# Results for crystals of space group P6_3/mcm that contain gallium: volume per atom and lattice parameter c

The table lists the volume per atom and lattice parameter c of 7 crystals of space group P6_3/mcm that contain gallium, which we calculate with r2SCAN in VASP 6.6.1.

```
crystal    volume per atom (Å³)  c (Å)
La5Ga3                     31.3  7.221
Zr5GaSn3                   21.4  5.897
Y5Ga3                      26.4  6.578
Hf3Ti2Ga3                  18.0  5.443
Ti5Ga4                     15.9  5.399
Sc5Ga3                     21.1  5.949
Hf5Ga3                     19.4  5.674
```

- The volume per atom spans from 15.9 Å³ for Ti5Ga4 to 31.3 Å³ for La5Ga3.
- The lattice parameter c and the volume per atom tend to move together: where the lattice parameter c is larger, the volume per atom is usually larger too.
- Sc5Ga3 departs from this tendency. Its lattice parameter c is larger than that of Zr5GaSn3 (5.949 Å against 5.897 Å), but its volume per atom is smaller (21.1 Å³ against 21.4 Å³).
- The volume per atom rises steadily through the series Sc5Ga3 21.1 Å³, Y5Ga3 26.4 Å³, La5Ga3 31.3 Å³, in which one element descends its group.